Listed: 9 point defects in crystals that contain nitrogen, with their maximum shift of a host atom, density of states near the Fermi level, defect formation energy and outward shift of the neighbours from r2SCAN calculations in VASP 6.6.1.

```
crystal    crystal structure                                              defect  max. shift of a host atom (Å)  DOS within 0.4 eV of the Fermi level (states/eV per atom)  defect formation energy (eV)  mean outward shift of neighbours (Å)
TiWN2                   P3m1           W vacancy (site 1 of 2), cell of 31 atoms                            0.4                                                      0.482                          0.70                                 −0.09
TiMoN                   P3m1                 Ti-on-Mo antisite, cell of 27 atoms                            0.0                                                      0.450                         −1.83                                 −0.04
Ta2WMoN4                P3m1                 Ta-on-Mo antisite, cell of 32 atoms                            0.0                                                      0.270                         −1.37                                 −0.01
MgHg2N2                P-3m1                         N vacancy, cell of 34 atoms                            0.2                                                      0.336                         −3.11                                  0.00
HfTi2N3                P-3m1                 Hf-on-Ti antisite, cell of 24 atoms                            0.1                                                      0.349                          0.03                                  0.03
Zr2HfTiN4             P4/mmm                        Zr vacancy, cell of 31 atoms                            0.1                                                      0.360                          3.07                                  0.03
Nb2CN                   Imma     N-on-C antisite (site 2 of 2), cell of 32 atoms                            0.1                                                      0.350                         −1.08                                  0.08
ZrHfN2                 P-3m1                        Hf vacancy, cell of 31 atoms                            0.1                                                      0.256                          4.04                                  0.11
Hf5N5O2                 C2/m  Hf vacancy (next to 5 N and 1 O), cell of 35 atoms                            0.3                                                      0.086                          6.17                                  0.16
```

The density of states near the Fermi level is highest for the W vacancy in TiWN2 (0.482 states/eV per atom) and lowest for the Hf vacancy in Hf5N5O2 (0.086 states/eV per atom). Density of states near the Fermi level and outward shift of the neighbours mostly run opposite: a higher density of states near the Fermi level usually means a smaller outward shift of the neighbours. The N-on-C antisite in Nb2CN and the Ta-on-Mo antisite in Ta2WMoN4 go against this. The N-on-C antisite in Nb2CN has the higher density of states near the Fermi level (0.350 states/eV per atom against 0.270 states/eV per atom), yet its outward shift of the neighbours is larger: 0.08 Å against −0.01 Å. Average density of states near the Fermi level of the 4 crystals that contain titanium: 0.410 states/eV per atom. Of the others: 0.260 states/eV per atom. The defects are neutral, and their energies are for atoms exchanged with the pure elements.